The table below lists the electron affinity and surface energy of 18 films with (100) faces that contain sulfur. All values were calculated with PBE in VASP 6.6.1.

```
crystal          crystal structure    film  electron affinity (eV)  surface energy (J/m²)
LaAgSO(100)                 P4/nmm   4.1 Å                     3.3                   0.62
CuBiSCl2(100)                 Cmcm   4.0 Å                     4.4                   0.08
Zn2CdSeS2(100)                Imm2   8.0 Å                     4.0                   0.31
Mn2HgS3(100)                  Imm2   8.1 Å                     4.6                   0.35
Mg4ZnS5(100)                  C2/m  10.6 Å                     3.7                   1.06
Zn5Se3S2(100)                I-4m2   8.0 Å                     3.8                   0.33
TaInS2O2(100)                 Cmmm  13.5 Å                     7.0                   0.75
Ag2S(100)                     Cmcm   6.9 Å                     3.9                   0.26
La4S3N2(100)                  Pnnm   6.8 Å                     3.2                   0.66
Cs2S3(100)                  Cmc2_1   7.8 Å                     2.4                   0.14
SnPb4SeS4(100)                I4mm   8.5 Å                     3.4                   0.20
Pb6Te2SeS3(100)               C2/m   6.6 Å                     4.4                   0.42
Cd3Te2S(100)                 I-4m2   6.8 Å                     4.1                   0.24
In4SeS5(100)                    C2   9.7 Å                     5.2                   0.31
Cd2SeS(100)                 Pmn2_1   6.4 Å                     4.2                   0.33
Cd3TeSeS(100)                 Imm2   8.9 Å                     4.3                   0.24
Zn2CdS3(100)                 I-4m2   3.9 Å                     3.6                   0.29
Al2SeS(100)                 Pmn2_1   9.4 Å                     4.1                   0.57
```

Of the crystals in the table, TaInS2O2(100) has the largest electron affinity, 7.0 eV, and Cs2S3(100) has the smallest, 2.4 eV. In this table, electron affinity and surface energy show no clear relation to each other.